## Ionisation energy, minimum direct gap and electron affinity for a set of single layers

Listed here are 12 single layers together with their ionisation energy, minimum direct gap and electron affinity, each obtained from an SCAN calculation in VASP. Before these calculations, the structures were relaxed with rev-vdW-DF2.

| crystal | ionisation energy (eV) | minimum direct gap (eV) | electron affinity (eV) |
|---|---|---|---|
| Sn2AsBr | 5.3 | 1.059 | 4.6 |
| Sb4Te3Se3 | 5.3 | 0.961 | 4.6 |
| WSe2 | 5.3 | 1.685 | 3.6 |
| SnSe | 4.4 | 1.104 | 3.3 |
| MoTe2 | 5.0 | 1.201 | 3.8 |
| Ge2SeS | 4.8 | 1.575 | 3.3 |
| GeC | 5.0 | 2.262 | 2.8 |
| WS2 | 5.9 | 1.938 | 4.0 |
| SnPS3 | 6.0 | 2.176 | 4.1 |
| WMoTe4 | 4.9 | 1.205 | 3.7 |
| SnBiSbTe4 | 5.1 | 0.838 | 4.3 |
| SnO | 5.7 | 3.208 | 2.8 |

- Of all entries, SnBiSbTe4 has the smallest minimum direct gap at 0.838 eV, and SnO the largest at 3.208 eV.
- Taken as a whole, the table shows a tendency for the minimum direct gap to be smaller in crystals whose electron affinity is larger.
- SnPS3 goes against this trend. Its electron affinity is larger than that of SnSe, 4.1 eV against 3.3 eV. Yet its minimum direct gap is larger, 2.176 eV against 1.104 eV.
- The 4 crystals that contain tellurium have a mean minimum direct gap of 1.051 eV, and the others one of 1.876 eV.